We calculated the band gaps of 9 crystals of four elements with HISS+SOC as implemented in the unnamed plane-wave code, and the table that follows reports the values obtained. As a preliminary step, the crystal structures had been relaxed with HSE06, and these structures were then used unchanged. The column giving the mean atomic mass is determined by the formula of each crystal rather than by the calculations.

| crystal | structure | band gap (eV) | mean atomic mass (u) |
|---|---|---|---|
| Lu4GeSnTe2 | I-4 | 0.869 | 143.30 |
| Ag2SnTe2Se | Cmc2_1 | 0.729 | 111.44 |
| Sr2ZnBiP | P2_1/m | 0.881 | 96.11 |
| GaCdSbSe | R3m | 0.977 | 95.72 |
| Zn4CdTeSe4 | R3m | 0.643 | 81.74 |
| Mg2ZnSe2S | Cmc2_1 | 3.894 | 50.67 |
| ScZrTaO6 | P4_2nm | 5.764 | 45.90 |
| ScGa4In3O12 | C2/m | 4.686 | 43.01 |
| CuSeCN | R3m | 3.482 | 42.13 |

On the whole, the mean atomic mass is lower where the band gap is larger, even if not every pair of crystals follows this pattern. One pair that departs from this trend is Lu4GeSnTe2 and Zn4CdTeSe4. Although the band gap of Lu4GeSnTe2 is larger (0.869 eV compared with 0.643 eV), its mean atomic mass of 143.30 u is higher than the 81.74 u found for Zn4CdTeSe4. Splitting the table into the 3 crystals that contain tellurium and the rest, we obtain mean band gap values of 0.747 eV and 3.281 eV, respectively.

Whether every one of these crystals can be made is not something these calculations reveal, and some of them exist only on paper.